Calculated band gaps for crystals that contain oxygen

Using SIESTA with optB88-vdW, we computed the band gaps of 13 crystals that contain oxygen. The results are listed in the table. For the geometry, structures that had previously been relaxed with PBE were used. Unlike the other columns, the mean atomic mass did not come from the calculations, since it follows from the formula alone.

\begin{tabular}{lrrr}
\hline
crystal & structure & mean atomic mass (u) & band gap (eV) \\
\hline
Mg2CdHg3O6 & P3m1 & 71.57 & 0.00 \\
Sr2PdIrO6 & I4/m & 56.99 & 0.00 \\
Sr2TiTaO6 & P4/mmm & 50.01 & 0.00 \\
SrSn2PbO6 & I4mm & 62.82 & 0.60 \\
HfGeO4 & Cmmm & 52.52 & 1.26 \\
Ga2O3 & C2/m & 37.49 & 1.86 \\
SrTi2PbO6 & I4mm & 48.65 & 2.07 \\
ScGaIn2O6 & R3 & 44.03 & 2.19 \\
NaYZr2O6 & Fm-3m & 39.03 & 2.40 \\
SiGeO4 & Cmmm & 27.45 & 2.42 \\
Sr2ZrTiO6 & I4/m & 41.03 & 2.60 \\
Al3InO6 & R3 & 29.18 & 3.53 \\
ZrGeO4 & I4\_1/a & 37.98 & 3.62 \\
\hline
\end{tabular}

Although the mean atomic mass of Ga2O3 (37.49 u) was very close to that of ZrGeO4 (37.98 u), the band gap was clearly different: 1.86 eV for Ga2O3 and 3.62 eV for ZrGeO4. When the crystals were compared, those with a higher mean atomic mass mostly had a smaller band gap. The trend was broken by Sr2ZrTiO6 and Ga2O3: although the mean atomic mass of Sr2ZrTiO6 (41.03 u) was higher than that of Ga2O3 (37.49 u), its band gap (2.60 eV) was larger than that of Ga2O3 (1.86 eV). A second departure from the tendency appeared for ZrGeO4 against SiGeO4. The higher mean atomic mass belonged to ZrGeO4 (37.98 u, compared with 27.45 u for SiGeO4), but the band gap we calculated for ZrGeO4 (3.62 eV) is larger than that for SiGeO4 (2.42 eV). For the 3 crystals that contain zirconium, the mean band gap came to 2.87 eV, compared with 1.39 eV for all the others.

The calculations did not establish whether all of the crystals can be synthesised, and some of them are known only on paper.